The table below collects the calculated minimum direct gaps of 18 crystals that contain selenium, obtained with PBE+D3 in PySCF 2.15.1. The crystal structures had been relaxed with PBE+D3(BJ) before these calculations. The mean atomic mass in the table is not a result of the calculations but follows from the formula.

| crystal | structure | mean atomic mass (u) | minimum direct gap (eV) |
|---|---|---|---|
| In2SeS | P3m1 | 85.17 | 0.49 |
| Ga2SeS | P3m1 | 62.62 | 1.05 |
| In2SeS | P-3m1 | 85.17 | 0.52 |
| Bi3SbTe5Se | Pm | 146.57 | 0.20 |
| Bi2Se3 | Pnma | 130.97 | 0.92 |
| In2Se3 | Pnma | 93.31 | 0.83 |
| Al2SeS | P3m1 | 41.25 | 2.40 |
| Sb4Se3S3 | Pmn2_1 | 82.01 | 0.93 |
| GaSe | P-6m2 | 74.35 | 0.74 |
| BiSb3Te4Se2 | Pm | 124.26 | 0.22 |
| Sb3AsSe3 | R3m | 96.73 | 1.06 |
| Al4Te2SeS | P3m1 | 59.27 | 1.26 |
| GaInSe2 | Pm | 85.62 | 0.42 |
| SnSeS | P3m1 | 76.58 | 1.12 |
| Ga2TeSe | P3m1 | 86.50 | 0.29 |
| In4Se3S | Cm | 91.03 | 0.40 |
| Ga4SeS3 | P3m1 | 56.76 | 1.32 |
| InSe | R3m | 96.90 | 0.28 |

Of the crystals listed, Al2SeS has the largest minimum direct gap, 2.40 eV, and Bi3SbTe5Se the smallest, 0.20 eV. A higher mean atomic mass is, for the most part, accompanied by a smaller minimum direct gap. One exception is Bi2Se3: its mean atomic mass is higher than that of Ga2TeSe (130.97 u against 86.50 u), yet its minimum direct gap, 0.92 eV, is larger than that of Ga2TeSe, 0.29 eV. Among the 9 crystals that contain sulfur, the mean minimum direct gap is 1.05 eV, compared with 0.55 eV for the remaining ones. Down the series Al2SeS 2.40 eV, Ga2SeS 1.05 eV, In2SeS (P3m1) 0.49 eV, the minimum direct gap falls at each step.